### Formation energy, density and mean nearest-neighbour distance of crystals of space group P2/m from calculation

We calculated the formation energy, density and mean nearest-neighbour distance of 6 crystals of space group P2/m with MACE-MPA-0 as implemented in MACE 0.3.16, and the table that follows reports the values obtained.

```
crystal     formation energy (eV/atom)  density (g/cm³)  mean nearest-neighbour distance (Å)
Fe7Co                           -0.009            7.893                                 2.48
RuMoTe2Se2                      -0.240            7.776                                 2.56
Al2Co                           -0.340            4.802                                 2.47
Pb6SeS5                         -0.547            7.391                                 3.01
NaCr2S4                         -0.782            3.014                                 2.45
TiNb3O8                         -2.736            5.295                                 2.02
```

On the whole, the formation energy is higher where the density is higher, even if not every pair of crystals follows this pattern. An exception to the trend appears when Pb6SeS5 is compared with Al2Co. The density of Pb6SeS5, 7.391 g/cm³, is higher than that of Al2Co, 4.802 g/cm³, and still its formation energy is lower, -0.547 eV/atom against -0.340 eV/atom. Of all the crystals listed, Fe7Co shows the highest formation energy (-0.009 eV/atom) and TiNb3O8 the lowest (-2.736 eV/atom).